**Minimum optical phonon frequency, maximum zone-centre phonon frequency without LO shift and volume per atom in a set of crystals of space group I4/mmm**

This table gathers calculated minimum optical phonon frequency, maximum zone-centre phonon frequency without LO shift and volume per atom for 11 crystals of space group I4/mmm. The calculations were done in VASP with r2SCAN. Unlike the other columns, the mean atomic mass is not calculated here but taken from the formula.

```
crystal   min. optical phonon at Γ (cm⁻¹)  mean atomic mass (u)  max. phonon at Γ, no LO shift (cm⁻¹)  volume per atom (Å³)
LuC2                                318.4                 66.33                                1660.2                12.792
Al2Mo                               252.5                 49.97                                 316.6                15.165
ScNi2Si2                            173.7                 43.70                                 463.0                13.739
BaO2                                169.1                 56.44                                 910.9                16.586
CeRu2Si2                            117.6                 79.69                                 393.4                16.926
MnAu2                               101.0                149.63                                 177.1                16.759
GaAu2                                77.7                154.55                                 127.7                17.076
Sr2HfO4                              74.9                 59.68                                 623.1                15.162
AlPt2                                67.3                139.05                                 353.4                14.606
SrPd2As2                             31.2                 90.06                                 196.5                19.937
Pb3Te2Se                            -48.8                159.30                                 109.7                33.153
```

The largest volume per atom belongs to Pb3Te2Se (33.153 Å³). The smallest volume per atom belongs to LuC2 (12.792 Å³). As a rule of thumb for this table, the maximum zone-centre phonon frequency without LO shift is lower in crystals whose volume per atom is larger. The tendency does not hold everywhere. Compare BaO2 and AlPt2: the volume per atom is 16.586 Å³ for BaO2 and 14.606 Å³ for AlPt2, while the maximum zone-centre phonon frequency without LO shift is 910.9 cm⁻¹ for BaO2 and 353.4 cm⁻¹ for AlPt2, so the maximum zone-centre phonon frequency without LO shift of BaO2 is higher. Compare BaO2 and MnAu2. Their volumes per atom are close, at 16.586 Å³ and 16.759 Å³, while the maximum zone-centre phonon frequency without LO shift is 910.9 cm⁻¹ for BaO2 and 177.1 cm⁻¹ for MnAu2. Negative values in the phonon table should be read as imaginary frequencies, and any imaginary frequency tells us the structure is not stable in the form given here.